Calculations with SCAN in VASP supply the volume per atom, minimum direct gap and effective hole mass of the 7 crystals of three elements shown below.

| crystal | volume per atom (Å³) | minimum direct gap (eV) | hole mass (mₑ) |
|---|---|---|---|
| Pb4Te3Se (P3m1) | 41.1 | 1.265 | 0.557 |
| Ta2MoO8 (Cmm2) | 13.8 | 1.908 | 2.331 |
| LuYO3 (R-3c) | 13.9 | 3.641 | 0.893 |
| NbAg3Se4 (P-43m) | 29.0 | 1.932 | 0.628 |
| Al4As3P (P-43m) | 22.2 | 1.649 | 0.283 |
| Sr3Hf2O7 (I4/mmm) | 14.5 | 4.416 | 1.395 |
| Ca3SeS2 (P-6m2) | 24.4 | 3.001 | 0.744 |

Taken as a whole, the table shows a smaller effective hole mass for crystals whose volume per atom is larger. Compare NbAg3Se4 and Al4As3P: the volume per atom is larger for NbAg3Se4 (29.0 Å³ against 22.2 Å³), whereas the effective hole mass of NbAg3Se4 is larger (0.628 mₑ against 0.283 mₑ). This does not follow the tendency.